### Crystals that contain zinc and their band gaps

The band gaps shown here for 13 crystals that contain zinc were obtained by calculation, with LDA as the method and Quantum ESPRESSO 7.5 as the program. The crystal structures were relaxed beforehand with r2SCAN+rVV10. The column for mean atomic mass is determined by the formula alone, not by the calculations.

| crystal | mean atomic mass (u) | band gap (eV) |
|---|---|---|
| ZnPbSe2 (Cm) | 108 | 0.489 |
| ZnSn3O4 (Amm2) | 61 | 0.682 |
| ZnSnSe2 (P-6m2) | 86 | 0.475 |
| ZnPbO2 (P4mm) | 76 | 0.362 |
| Mg2ZnSn3O6 (Pm) | 47 | 1.157 |
| ZnPbSe2 (P-6m2) | 108 | 0.242 |
| ZnSn3O4 (P4mm) | 61 | 1.090 |
| ZnCdSnO3 (P4mm) | 57 | 0.000 |
| ZnCdPb2O4 (P4mm) | 82 | 0.999 |
| Mg2ZnGe3O6 (Pm) | 36 | 1.119 |
| Zn3GeO4 (R3m) | 42 | 0.227 |
| ZnCdPbO3 (P4mm) | 72 | 0.000 |
| ZnCdGeO3 (P4mm) | 50 | 0.000 |

If we set the band gap against the mean atomic mass, no clear pattern emerges for these crystals.

As a rule, band gaps from LDA fall below the measured ones.